### Calculated entropy at 298 K, bulk modulus and shear modulus of crystals that contain zirconium

Below you will find 9 crystals that contain zirconium. Their entropy at 298 K, bulk modulus and shear modulus were computed with PET-OMAD-S in UPET.

```
crystal	entropy at 298 K (J/(K·mol of atoms))	bulk modulus (GPa)	shear modulus (GPa)
Zr3TiNi4Sn4 (P-43m)	31.2	126.55	69.5
ZrB (rock salt)	19.7	135.82	81.2
ZrPtSi (half-Heusler)	29.8	154.38	58.7
Lu2ZrB6 (R-3m)	17.1	174.25	164.7
ZrO2 (P4_2/nmc)	18.5	182.71	80.5
Zr2AlB6 (R-3m)	12.9	209.98	176.6
Zr3NbC4 (Pm-3m)	17.0	227.37	152.3
ZrSiO4 (I4_1/a)	13.4	235.28	106.8
Zr2VB6 (R-3m)	12.0	241.59	205.2
```

Among these crystals, Zr3TiNi4Sn4 has the highest entropy at 298 K (31.2 J/(K·mol of atoms)) and Zr2VB6 the lowest (12.0 J/(K·mol of atoms)). If you compare pairs of crystals, the one with the higher entropy at 298 K mostly has the lower bulk modulus. The tendency does not hold for ZrPtSi and ZrB. The entropy at 298 K of ZrPtSi is 29.8 J/(K·mol of atoms) and that of ZrB is 19.7 J/(K·mol of atoms), but the bulk modulus of ZrPtSi (154.38 GPa) is higher than that of ZrB (135.82 GPa). Taking only the 4 crystals that contain boron, the mean entropy at 298 K comes to 15.4 J/(K·mol of atoms). The rest of the table gives 22.0 J/(K·mol of atoms).